For 9 films with (010) faces, the work function and mean nearest-neighbour distance were calculated with r2SCAN using VASP. The values are given below.

<table>
<tr><th>crystal</th><th>crystal structure</th><th>film</th><th>work function (eV)</th><th>mean nearest-neighbour distance (Å)</th></tr>
<tr><td>Ge2Sb2Te5(010)</td><td>Cm</td><td>9.0 Å</td><td>4.773</td><td>2.79</td></tr>
<tr><td>Ta2W2Mo(010)</td><td>Cm</td><td>6.7 Å</td><td>4.817</td><td>2.72</td></tr>
<tr><td>TaWMo(010)</td><td>Amm2</td><td>9.0 Å</td><td>4.660</td><td>2.72</td></tr>
<tr><td>Al2Ru(010)</td><td>Fddd</td><td>10.0 Å</td><td>4.848</td><td>2.55</td></tr>
<tr><td>Cu2Pt(010)</td><td>P2_1/m</td><td>6.7 Å</td><td>4.582</td><td>2.51</td></tr>
<tr><td>HfTaNbC3(010)</td><td>Imm2</td><td>6.7 Å</td><td>3.264</td><td>2.19</td></tr>
<tr><td>WMo2C3(010)</td><td>Cm</td><td>5.8 Å</td><td>4.426</td><td>2.09</td></tr>
<tr><td>TiMo3N2(010)</td><td>Imm2</td><td>8.4 Å</td><td>3.862</td><td>2.07</td></tr>
<tr><td>BaN2(010)</td><td>C2/c</td><td>8.7 Å</td><td>1.633</td><td>1.70</td></tr>
</table>

The largest mean nearest-neighbour distance in the table is found for Ge2Sb2Te5(010) (2.79 Å), and the smallest mean nearest-neighbour distance for BaN2(010) (1.70 Å). Work function and mean nearest-neighbour distance follow each other loosely: the crystals with a larger work function are mostly those with a larger mean nearest-neighbour distance. Exceptions exist, such as Al2Ru(010) compared with Ge2Sb2Te5(010). The work function of Al2Ru(010) (4.848 eV) is larger than that of Ge2Sb2Te5(010) (4.773 eV), but its mean nearest-neighbour distance (2.55 Å) is smaller than 2.79 Å.